The rows hold 11 crystals of space group R-3m that contain oxygen. Their mean nearest-neighbour distance and density are calculated values, obtained with PET-OMAD-S in UPET. The mean atomic mass is not a calculated result. It follows from the formula.

```
crystal     mean nearest-neighbour distance (Å)  mean atomic mass (u)  density (g/cm³)
HfSnO4                                    2.177                 60.20              9.3
AuPO2                                     2.066                 64.99              8.4
HfSiO4                                    1.949                 45.10              8.1
LaAuO2                                    2.085                 91.97              8.1
NaMoO2                                    2.162                 37.73              6.1
ZrTiO4                                    2.087                 33.85              5.6
Ba3As2O8                                  1.934                 53.06              5.6
Mg3ZnSn2O8                                2.006                 35.98              5.3
Mg3ZnGe2O8                                1.870                 29.40              4.8
LiTiO2                                    2.053                 21.70              4.1
Mg3ZnSi2O8                                1.785                 23.03              4.0
```

Mean atomic mass and density go together, as a rule. A higher mean atomic mass mostly comes with a higher density. LaAuO2 breaks the tendency. With 91.97 u, its mean atomic mass is higher than the 60.20 u of HfSnO4. Its density of 8.1 g/cm³ is lower than the 9.3 g/cm³ of HfSnO4. LaAuO2 is less dense than HfSnO4, although its atoms are heavier. They take up more room: 18.9 Å³ per atom, against 10.8 Å³. Density is mean atomic mass over volume per atom, so this explains it fully.